Computed effective electron mass and band gap of crystals that contain oxygen

Below are MS2 values of effective electron mass and band gap for 10 crystals that contain oxygen, obtained with GPAW. The underlying crystal structures were obtained by relaxation with PBE. Mean atomic masses derive from the chemical formulas, not from the calculations. Some of these crystals exist only on paper, and calculations of this kind do not show whether all can be made.

```
crystal	structure	electron mass (mₑ)	band gap (eV)	mean atomic mass (u)
InCu7O4	C2/m	0.19	0.477	52
AlGaIn2O6	P-6m2	0.22	1.786	42
MgCdSn2O6	R3	0.22	1.833	47
BaSrTeO	P4/mmm	0.33	1.466	92
Ba2TiSnO6	Amm2	0.43	2.305	54
ZrHfGe2O8	I-4m2	0.48	4.462	45
SiO2	P6_422	0.51	5.950	20
SiCO4	C2	0.56	6.691	17
Ba2TiPbO6	Amm2	0.68	0.761	63
TiO2	Fd-3m	1.01	3.685	27
```

A larger band gap tends to go with a lower mean atomic mass. Counter to this, the mean atomic mass of BaSrTeO (92 u) is higher than that of InCu7O4 (52 u), although BaSrTeO has the larger band gap (1.466 eV against 0.477 eV). The band gap ranges from 0.477 eV for InCu7O4 to 6.691 eV for SiCO4. The 3 crystals that contain barium have a mean band gap of 1.511 eV, against 3.555 eV for the rest.